## Minimum optical phonon frequency and shear modulus in crystals of space group P2_1

Here we look at 9 crystals of space group P2_1. The table shows their minimum optical phonon frequency and shear modulus. We calculated these values with PBEsol, using VASP 6.6.1.

```
crystal     min. optical phonon at Γ (cm⁻¹)  shear modulus (GPa)
SnSiO4                                -29.8                   25
NbInS2O2                               66.6                   38
SiCO4                                 130.8                   67
YNbO4                                 115.4                   80
YTaO4                                 123.8                   88
Co2SbAsSe2                            110.8                   91
Ru2SiGe                               135.6                  100
ScTaO4                                122.4                  100
TiNbNO3                               147.6                  111
```

Let us start with the minimum optical phonon frequency. TiNbNO3 has the highest minimum optical phonon frequency in the table, at 147.6 cm⁻¹. SnSiO4 has the lowest, at -29.8 cm⁻¹. The shear modulus and the minimum optical phonon frequency tend to move together. Where the shear modulus is higher, the minimum optical phonon frequency is usually higher too. A few crystals may not follow this. Not every crystal follows this trend. Compare Co2SbAsSe2 with SiCO4. Co2SbAsSe2 has the higher shear modulus of the two, 91 GPa against 67 GPa. Yet its minimum optical phonon frequency is lower, 110.8 cm⁻¹ against 130.8 cm⁻¹.

Check the table for negative phonon frequencies first. A negative number marks an imaginary frequency. If the table has one, the structure is not stable as it stands.